The table below lists the minimum direct gap, ionisation energy and electron affinity of 10 films that contain oxygen, all of which I calculated with r2SCAN in the unnamed code. Before these calculations, I had relaxed the crystal structures with PBE.

| crystal | crystal structure | film | minimum direct gap (eV) | ionisation energy (eV) | electron affinity (eV) |
|---|---|---|---|---|---|
| Sr2ZrHfO6(100) | I4/m | 11.6 Å | 4.394 | 6.2 | 1.811 |
| MgZn3O4(11-20) | R-3m | 7.6 Å | 0.707 | 5.0 | 4.406 |
| YTaO4(001) | P2_1 | 10.8 Å | 3.181 | 3.7 | 0.720 |
| ZnSnO3(001) | C2/m | 22.9 Å | 2.076 | 8.0 | 6.009 |
| In3Cu5O4(100) | P2 | 4.5 Å | 0.523 | 4.4 | 3.879 |
| TaAlN2O(010) | Cc | 12.2 Å | 1.835 | 5.3 | 3.500 |
| KSbO3(11-20) | R-3 | 8.2 Å | 2.703 | 6.6 | 3.848 |
| NaLaSeO(11-20) | R3m | 8.0 Å | 2.859 | 4.8 | 1.967 |
| RbLuSO(11-20) | R3m | 5.5 Å | 2.426 | 4.4 | 1.965 |
| MgZnCdO3(11-20) | P3m1 | 6.3 Å | 1.367 | 5.3 | 3.981 |

Of all the crystals in the table, Sr2ZrHfO6(100) has the largest minimum direct gap (4.394 eV) and In3Cu5O4(100) the smallest (0.523 eV). When I compared the minimum direct gap with the electron affinity, a larger minimum direct gap was most of the time linked to a smaller electron affinity.

I noticed at least one case that does not fit. With 2.076 eV, the minimum direct gap of ZnSnO3(001) is larger than the 0.523 eV of In3Cu5O4(100), but the electron affinity of ZnSnO3(001) is larger, at 6.009 eV against 3.879 eV. For the 3 crystals that contain zinc, I got a mean minimum direct gap of 1.383 eV, compared with 2.560 eV for all other crystals in the table.